### Results for crystals that contain oxygen: minimum direct gaps

Calculated values of minimum direct gaps follow for 9 crystals that contain oxygen. Method: PBE+D4. Program: VASP. Crystal structures were relaxed with PBEsol before these calculations. Unlike the other columns, mean atomic mass follows from the formula alone.

\begin{tabular}{lrrr}
\hline
crystal & structure & minimum direct gap (eV) & mean atomic mass (u) \\
\hline
SiO2 & P3\_221 & 6.113 & 20.0 \\
Bi2O3 & P2\_1/c & 2.419 & 93.2 \\
SiO2 & P1 & 5.650 & 20.0 \\
MgZn6CdO8 & Cm & 0.857 & 41.1 \\
TeO3 & R-3c & 1.403 & 43.9 \\
AlBiO3 & P6\_3/mmc & 1.621 & 56.8 \\
CO2 & P4\_12\_12 & 6.765 & 14.7 \\
CaSO4 & F-43m & 5.018 & 22.7 \\
AlInO3 & P6\_3/mmc & 2.706 & 38.0 \\
\hline
\end{tabular}

Of the crystals listed, CO2 has the largest minimum direct gap (6.765 eV). The smallest belongs to MgZn6CdO8 (0.857 eV). Broadly, as the mean atomic mass rises here, the minimum direct gap falls. Not every pair follows the tendency. Bi2O3 has a higher mean atomic mass than MgZn6CdO8 (93.2 u and 41.1 u), but its minimum direct gap is larger (2.419 eV and 0.857 eV).